Calculated maximum zone-centre phonon frequencies without LO shift of crystals that contain cadmium

I calculated maximum zone-centre phonon frequencies without LO shift for 6 crystals that contain cadmium with N12, using VASP. The results are collected in the table below. I did not calculate the mean atomic mass. It is taken from the formula of each crystal.

```json
[
  {"crystal": "HgCdSe2 (Cm)", "max. phonon at Γ, no LO shift (cm⁻¹)": 176, "mean atomic mass (u)": 117.74},
  {"crystal": "CdSe (zinc blende)", "max. phonon at Γ, no LO shift (cm⁻¹)": 161, "mean atomic mass (u)": 95.69},
  {"crystal": "AlCd2AuSe4 (I-42m)", "max. phonon at Γ, no LO shift (cm⁻¹)": 339, "mean atomic mass (u)": 95.58},
  {"crystal": "AlCd2AgSe4 (I-42m)", "max. phonon at Γ, no LO shift (cm⁻¹)": 343, "mean atomic mass (u)": 84.44},
  {"crystal": "LiAlCd2Se4 (I-42m)", "max. phonon at Γ, no LO shift (cm⁻¹)": 354, "mean atomic mass (u)": 71.83},
  {"crystal": "Mg2ZnCdO4 (R-3m)", "max. phonon at Γ, no LO shift (cm⁻¹)": 610, "mean atomic mass (u)": 36.30}
]
```

The largest value of maximum zone-centre phonon frequency without LO shift in this set, 610 cm⁻¹, is that of Mg2ZnCdO4. The smallest, 161 cm⁻¹, is that of CdSe. On the whole, a higher maximum zone-centre phonon frequency without LO shift goes with a lower mean atomic mass in this table. This does not hold for HgCdSe2 and CdSe. Although HgCdSe2 has the higher maximum zone-centre phonon frequency without LO shift (176 cm⁻¹ against 161 cm⁻¹), its mean atomic mass of 117.74 u is higher than that of CdSe, 95.69 u.